For 7 point defects in crystals that contain arsenic, the maximum atomic spin moment, change in volume per atom and distance to the site's neighbours were calculated with PBE using GPAW, and the results are collected in the table below.

| crystal | crystal structure | defect | max. spin moment of an atom (μB) | change in volume (%) | mean distance to neighbours (Å) |
|---|---|---|---|---|---|
| NaMnAs | P4/nmm | Zn-doped, cell of 24 atoms | 3.6 | 0.7 | 2.59 |
| GaAs | wurtzite | Mn-doped, cell of 36 atoms | 3.6 | -0.2 | 2.46 |
| RuAs2 | Pnnm | Mn-doped, cell of 24 atoms | 1.3 | -0.7 | 2.45 |
| K2AgAs | Cmcm | 12.5% Sn | 0.1 | 2.3 | 2.70 |
| KAs4ClO6 | P6/mmm | Ge-doped, cell of 36 atoms | 0.2 | 0.9 | 1.86 |
| CeAsS | P4/nmm | 25% Se | 0.6 | 2.2 | 2.92 |
| AlGaSbAs | Pmm2 | 25% Ti, −3% biaxial strain in the (001) plane | 0.6 | 1.2 | 2.59 |

Crystals with a larger maximum atomic spin moment tend to have a smaller change in volume per atom, although the relation is not strict. Compared with Mn-doped RuAs2, Zn-doped NaMnAs has the larger maximum atomic spin moment (3.6 μB against 1.3 μB) and nevertheless the larger change in volume per atom (0.7 % against -0.7 %), contrary to the tendency.